**Point defects in crystals that contain manganese: density of states near the Fermi level and maximum atomic spin moment**

The following table contains calculated values: the density of states near the Fermi level and maximum atomic spin moment of 8 point defects in crystals that contain manganese, obtained with r2SCAN in the unnamed code.

| crystal | crystal structure | defect | DOS within 0.4 eV of the Fermi level (states/eV per atom) | max. spin moment of an atom (μB) |
|---|---|---|---|---|
| MnCoP | Pnma | 25% B | 0.401 | 3.289 |
| MnCo2Sn | Heusler | Ga-doped, cell of 32 atoms | 0.606 | 3.504 |
| Mn3SnC | Pm-3m | P-doped, cell of 40 atoms | 0.564 | 3.550 |
| Mn3N2 | I4/mmm | Zn-doped, cell of 40 atoms | 0.290 | 3.604 |
| MnNi4Pd2Pt | P4mm | Ir-doped, cell of 32 atoms | 0.906 | 3.835 |
| MnNi | CsCl type | Fe-doped, cell of 32 atoms | 0.573 | 3.874 |
| MnPt5P | P4/mmm | P interstitial, cell of 29 atoms | 0.315 | 4.233 |
| MnRhSb | half-Heusler | Si-doped, cell of 24 atoms | 0.583 | 4.239 |

Knowing the maximum atomic spin moment of a crystal in this table does not allow a reliable estimate of its density of states near the Fermi level. Although the maximum atomic spin moment is almost equal for the P interstitial in MnPt5P (4.233 μB) and Si-doped MnRhSb (4.239 μB), the density of states near the Fermi level differs markedly, at 0.315 states/eV per atom against 0.583 states/eV per atom.